Elastic constant C44 and birefringence across crystals that contain calcium

The table below covers 7 crystals that contain calcium. The elastic constant C44 and birefringence in it were calculated with LDA, using VASP 6.6.1.

```
crystal,structure,C44 (GPa),"birefringence, extraordinary less ordinary index"
Ca2MgO3,P-3m1,97,-0.004
CaZrO3,P3m1,88,-0.067
CaO,rock salt,81,0.000
Ca2ZnO3,P-3m1,66,-0.043
CaClF,P4/nmm,41,-0.034
CaSe,rock salt,28,0.000
BaCaCl2F2,P4mm,26,-0.019
```

For elastic constant C44 and birefringence, there's no clear pattern across the table. The elastic constant C44 spans from 26 GPa for BaCaCl2F2 up to 97 GPa for Ca2MgO3. The 4 crystals that contain oxygen have a mean elastic constant C44 of 83 GPa, and the rest have one of 32 GPa.